The values in the table were not taken from experiment but calculated with PBEsol in VASP: they gave the surface energy and ionisation energy of 10 films with (110) faces.

<table>
<tr><th>crystal</th><th>crystal structure</th><th>film</th><th>surface energy (J/m²)</th><th>ionisation energy (eV)</th></tr>
<tr><td>BaS(110)</td><td>rock salt</td><td>11.2 Å</td><td>0.7</td><td>3.718</td></tr>
<tr><td>AlP(110)</td><td>zinc blende</td><td>13.6 Å</td><td>1.0</td><td>5.712</td></tr>
<tr><td>BaLi4N2(110)</td><td>I4_1/amd</td><td>6.8 Å</td><td>1.1</td><td>1.940</td></tr>
<tr><td>Sn2SeS3(110)</td><td>Imm2</td><td>15.7 Å</td><td>0.4</td><td>5.862</td></tr>
<tr><td>Si3Ge2C3(110)</td><td>Fmm2</td><td>4.7 Å</td><td>1.4</td><td>4.478</td></tr>
<tr><td>BaO2(110)</td><td>I4/mmm</td><td>8.0 Å</td><td>0.4</td><td>3.218</td></tr>
<tr><td>Ca2Ge3O8(110)</td><td>C2/m</td><td>15.4 Å</td><td>1.0</td><td>6.655</td></tr>
<tr><td>BAs(110)</td><td>zinc blende</td><td>22.0 Å</td><td>1.7</td><td>5.066</td></tr>
<tr><td>GaAs(110)</td><td>zinc blende</td><td>10.1 Å</td><td>0.7</td><td>4.928</td></tr>
<tr><td>ZnBeO2(110)</td><td>I-42d</td><td>9.0 Å</td><td>1.3</td><td>6.383</td></tr>
</table>

Sorting the crystals by ionisation energy left their surface energy values in no recognisable order.